For 19 films with (001) faces that contain oxygen, surface energy and mean nearest-neighbour distance were calculated with rigid-ion Morse in LAMMPS and are tabulated below.

<table>
<tr><th>crystal</th><th>crystal structure</th><th>film</th><th>surface energy (J/m²)</th><th>mean nearest-neighbour distance (Å)</th></tr>
<tr><td>BaO(001)</td><td>rock salt</td><td>8.2 Å</td><td>0.58</td><td>2.7506</td></tr>
<tr><td>SrO(001)</td><td>rock salt</td><td>13.0 Å</td><td>0.59</td><td>2.5726</td></tr>
<tr><td>Li2O(001)</td><td>Pnma</td><td>5.8 Å</td><td>0.83</td><td>1.9346</td></tr>
<tr><td>ZrO2(001)</td><td>Pnma</td><td>19.4 Å</td><td>0.93</td><td>2.0411</td></tr>
<tr><td>MnO(001)</td><td>rock salt</td><td>8.9 Å</td><td>0.96</td><td>2.2188</td></tr>
<tr><td>MgSnO3(001)</td><td>C2/m</td><td>18.1 Å</td><td>1.06</td><td>1.9775</td></tr>
<tr><td>MgZnO2(001)</td><td>I4_1/amd</td><td>8.5 Å</td><td>1.06</td><td>2.0836</td></tr>
<tr><td>MgO(001)</td><td>rock salt</td><td>10.5 Å</td><td>1.11</td><td>2.1158</td></tr>
<tr><td>TiO2(001)</td><td>I4_1/amd</td><td>4.9 Å</td><td>1.30</td><td>1.9199</td></tr>
<tr><td>LiScO2(001)</td><td>P4_12_12</td><td>9.9 Å</td><td>1.32</td><td>1.9819</td></tr>
<tr><td>MgGeO3(001)</td><td>C2/c</td><td>10.2 Å</td><td>1.43</td><td>1.7670</td></tr>
<tr><td>MgSiO3(001)</td><td>Pnma</td><td>4.8 Å</td><td>1.77</td><td>1.7768</td></tr>
<tr><td>MgZn2O3(001)</td><td>Immm</td><td>9.0 Å</td><td>1.98</td><td>2.0344</td></tr>
<tr><td>Mg2ZnO3(001)</td><td>Immm</td><td>4.5 Å</td><td>2.03</td><td>2.0545</td></tr>
<tr><td>MgSn2O5(001)</td><td>Cmcm</td><td>5.1 Å</td><td>2.04</td><td>1.9380</td></tr>
<tr><td>GeSnO4(001)</td><td>P2_1/c</td><td>9.9 Å</td><td>2.06</td><td>1.8389</td></tr>
<tr><td>Al4GeO8(001)</td><td>C2/m</td><td>7.6 Å</td><td>2.21</td><td>1.7506</td></tr>
<tr><td>TiGeO4(001)</td><td>P-42_1m</td><td>17.6 Å</td><td>2.39</td><td>1.8703</td></tr>
<tr><td>GeO2(001)</td><td>rutile</td><td>7.3 Å</td><td>2.65</td><td>1.7819</td></tr>
</table>

Crystals with a larger mean nearest-neighbour distance mostly have a lower surface energy. Compared with Li2O(001), Mg2ZnO3(001) has a larger mean nearest-neighbour distance, 2.0545 Å against 1.9346 Å, but a higher surface energy, 2.03 J/m² against 0.83 J/m².